### Crystals of space group P4/mmm and their Fermi velocity and density of states near the Fermi level

Here are 6 crystals of space group P4/mmm. The columns show Fermi velocity and density of states near the Fermi level. These are calculated values. The method is PBEsol, and the program is GPAW. A separate method was used for the structures. They were relaxed with r2SCAN first. One column is not computed: the mean atomic mass. It is taken from the formula.

```
crystal   mean Fermi velocity (×10⁵ m/s)  mean atomic mass (u)  DOS within 0.2 eV of the Fermi level (states/eV per atom)
CdPbSeS                             6.45                   108                                                       0.15
ZnPbSeS                             7.47                    96                                                       0.19
CdSnTeSe                            6.69                   109                                                       0.23
HgPbSeS                             6.76                   130                                                       0.24
CuAu                               12.75                   130                                                       0.27
Nb2CN                               7.66                    53                                                       0.45
```

A higher density of states near the Fermi level mostly goes with a higher Fermi velocity. The link is not strict. Not every pair fits. CdSnTeSe has the higher density of states near the Fermi level, 0.23 states/eV per atom compared with 0.19 states/eV per atom for ZnPbSeS. Its Fermi velocity, 6.69 ×10⁵ m/s, is lower than the 7.47 ×10⁵ m/s of ZnPbSeS. The mean Fermi velocity is 6.89 ×10⁵ m/s for the 3 crystals that contain lead. It is 9.03 ×10⁵ m/s for the remaining ones. CuAu has the highest Fermi velocity in the table, at 12.75 ×10⁵ m/s. CdPbSeS has the lowest, at 6.45 ×10⁵ m/s. Here the Fermi velocity goes up and down: ZnPbSeS 7.47 ×10⁵ m/s, CdPbSeS 6.45 ×10⁵ m/s, HgPbSeS 6.76 ×10⁵ m/s. The only change is one element, going down its group.